The table lists the gap between filled and empty levels and defect formation energy of 9 indium vacancies, calculated with PBE in SIESTA 5.4.2.

\begin{tabular}{lrrrr}
\hline
crystal & crystal structure & defect & gap between filled and empty levels (eV) & defect formation energy (eV) \\
\hline
In4As3P & R3m & In vacancy (site 4 of 4), cell of 31 atoms & 0.000 & 3.2 \\
ScInN2 & R-3m & In vacancy, cell of 27 atoms & 0.000 & 4.3 \\
In2BiSbTe6 & – & In vacancy (site 2 of 2), sheet, cell of 19 atoms & 0.000 & 1.6 \\
Zn2InAgSe4 & Cm & In vacancy, cell of 31 atoms & 0.000 & 2.5 \\
AlIn3P3N & Amm2 & In vacancy (next to 1 N), cell of 31 atoms & 0.033 & 3.8 \\
InHO2 & Pmn2\_1 & In vacancy, cell of 31 atoms & 0.035 & 8.9 \\
GaIn3N4 & P3m1 & In vacancy (site 2 of 3), cell of 31 atoms & 0.051 & 5.8 \\
LiInSe2 & Pna2\_1 & In vacancy, cell of 31 atoms & 0.110 & 4.1 \\
AlGaInN3 & Pmm2 & In vacancy (site 2 of 2), cell of 23 atoms & 0.194 & 5.2 \\
\hline
\end{tabular}

On the whole, sorting by gap between filled and empty levels also sorts by defect formation energy, with some departures. The tendency fails for the In vacancy in AlIn3P3N and the In vacancy in ScInN2. Although the In vacancy in AlIn3P3N has the larger gap between filled and empty levels (0.033 eV against 0.000 eV), its defect formation energy is lower (3.8 eV against 4.3 eV). The In vacancy in LiInSe2 and the In vacancy in InHO2 also break the trend. The In vacancy in LiInSe2 has the larger gap between filled and empty levels, 0.110 eV against 0.035 eV, yet its defect formation energy is lower than that of the In vacancy in InHO2, 4.1 eV against 8.9 eV.

All defects here are neutral. Energies are given for atom exchange with the pure elements.